Table of density of states near the Fermi level, change in volume per atom and distance to the site's neighbours for point defects in crystals that contain aluminium

We calculated the density of states near the Fermi level, change in volume per atom and distance to the site's neighbours of 14 point defects in crystals that contain aluminium with r2SCAN, using the unnamed code. The table collects the results.

| crystal | crystal structure | defect | DOS within 0.4 eV of the Fermi level (states/eV per atom) | change in volume (%) | mean distance to neighbours (Å) |
|---|---|---|---|---|---|
| ScAl2 | cubic Laves | 25% Hf | 0.43 | −1.5 | 3.14 |
| ScAl3 | Cu3Au type | 12.5% Ti | 0.30 | −1.3 | 2.85 |
| Nb4Al3 | P6/mmm | Zn-doped, cell of 28 atoms | 0.73 | −0.4 | 2.81 |
| AlPt2 | Pnma | 12.5% Pd | 0.34 | −0.3 | 2.80 |
| AlNi | CsCl type | 6.25% Ga | 0.42 | 0.2 | 2.48 |
| AlPt | P2_13 | Ge-doped, cell of 32 atoms | 0.11 | 0.4 | 2.62 |
| TiAlCu2 | Heusler | Ta-doped, cell of 32 atoms | 0.42 | 0.4 | 2.62 |
| AlPt3 | Cu3Au type | Au-doped, cell of 32 atoms | 0.57 | 0.5 | 2.78 |
| Al2Cu | I4/mcm | 6.25% Ir | 0.35 | 0.6 | 2.55 |
| TaAl3 | I4/mmm | Sc-doped, cell of 36 atoms | 0.20 | 1.1 | 2.84 |
| Al3Ni | Cmmm | Cd-doped, cell of 32 atoms | 0.41 | 1.4 | 2.77 |
| AlAs | rock salt | Cd-doped, cell of 32 atoms | 0.35 | 1.4 | 2.76 |
| Al | hcp | 3.12% In | 0.38 | 2.2 | 2.91 |
| AlTlNi6N2 | P4/mmm | 16.7% Zn | 0.54 | 6.6 | 2.04 |

The density of states near the Fermi level ranges from 0.11 states/eV per atom for Ge-doped AlPt up to 0.73 states/eV per atom for Zn-doped Nb4Al3. Knowing the density of states near the Fermi level of a crystal in this table tells us little about its distance to the site's neighbours.